# Calculated volume per atom, shear modulus, longitudinal speed of sound and bulk modulus for crystals that contain oxygen

The volume per atom, shear modulus, longitudinal speed of sound and bulk modulus given below were computed for 17 crystals that contain oxygen at the MACE-MPA-0 level, with MACE used for all runs.

\begin{tabular}{lrrrrr}
\hline
crystal & structure & volume per atom (Å³) & shear modulus (GPa) & longitudinal speed of sound (km/s) & bulk modulus (GPa) \\
\hline
Si3SnO8 & P1 & 19.245 & 15.7 & 4.7 & 31.3 \\
NaCu3SO & R3m & 18.798 & 4.9 & 3.7 & 45.1 \\
Ca2SO & Pmma & 18.593 & 31.2 & 6.0 & 62.4 \\
Cs4Na3LiSi2O8 & P1 & 18.550 & 10.3 & 3.3 & 28.9 \\
GeO2 & I-42d & 17.098 & 19.4 & 3.9 & 26.3 \\
TiSiSnO6 & P1 & 16.819 & 14.3 & 3.6 & 22.5 \\
La2TiPbO6 & R-3 & 15.348 & 39.2 & 4.7 & 96.7 \\
PbTiO3 & P4mm & 14.435 & 41.5 & 4.3 & 73.7 \\
Sc2TaNbO8 & C222 & 13.593 & 48.8 & 6.7 & 158.1 \\
Sr2NbRuO6 & C2/m & 13.066 & 46.7 & 6.0 & 152.8 \\
Mg2Zn9SnO12 & P31m & 12.873 & 24.6 & 5.3 & 112.8 \\
ZrGeO4 & P2/c & 12.792 & 31.1 & 6.4 & 157.5 \\
Ce2TiO6 & P-3m1 & 12.207 & 66.3 & 6.6 & 190.6 \\
MgCuO2 & Cm & 12.008 & 29.0 & 6.2 & 120.7 \\
HfVO4 & P2\_1/c & 11.550 & 95.4 & 7.0 & 216.9 \\
LaYAl2O6 & Imm2 & 10.844 & 108.0 & 7.6 & 187.0 \\
LuAl2InO6 & R3 & 10.518 & 88.7 & 6.3 & 155.1 \\
\hline
\end{tabular}

Volume per atom and bulk modulus run roughly against each other: the crystals with a larger volume per atom mostly have a lower bulk modulus. Exceptions exist, such as NaCu3SO compared with TiSiSnO6. The volume per atom of NaCu3SO (18.798 Å³) is larger than that of TiSiSnO6 (16.819 Å³), but its bulk modulus (45.1 GPa) is higher than 22.5 GPa. In terms of volume per atom, Si3SnO8 comes out on top with 19.245 Å³, and LuAl2InO6 at the bottom with 10.518 Å³.